## Table of Fermi velocity and density of states near the Fermi level for crystals of three elements

Calculated values, AM05 in Elk: Fermi velocity and density of states near the Fermi level for 8 crystals of three elements, one row per crystal. Before these runs, the structures were relaxed with LDA. I took the mean atomic mass from the formula, not from the calculations.

| crystal | structure | mean Fermi velocity (×10⁵ m/s) | DOS within 0.2 eV of the Fermi level (states/eV per atom) | mean atomic mass (u) |
|---|---|---|---|---|
| Ti2CN | R-3m | 6.25 | 0.313 | 30.4 |
| MgHfSb2 | R-3m | 6.12 | 0.322 | 111.6 |
| MgHfBi2 | R-3m | 5.56 | 0.370 | 155.2 |
| TaVSi2 | Pmmm | 5.32 | 0.580 | 72.0 |
| VWSi2 | Pmmm | 5.20 | 0.653 | 72.7 |
| TiVSi2 | Pmmm | 3.94 | 0.670 | 38.7 |
| VMoSi2 | Pmmm | 4.91 | 0.686 | 50.8 |
| HfVSi2 | Pmmm | 3.96 | 0.705 | 71.4 |

- Where the density of states near the Fermi level is higher, the Fermi velocity is usually lower. The rule is not strict.
- I note VMoSi2 as an exception. Against TiVSi2, it has the higher density of states near the Fermi level (0.686 states/eV per atom against 0.670 states/eV per atom), while its Fermi velocity is higher (4.91 ×10⁵ m/s against 3.94 ×10⁵ m/s).
- The 5 crystals that contain vanadium have a mean density of states near the Fermi level of 0.659 states/eV per atom, the others one of 0.335 states/eV per atom.
- I get the lowest density of states near the Fermi level for Ti2CN (0.313 states/eV per atom) and the highest density of states near the Fermi level for HfVSi2 (0.705 states/eV per atom).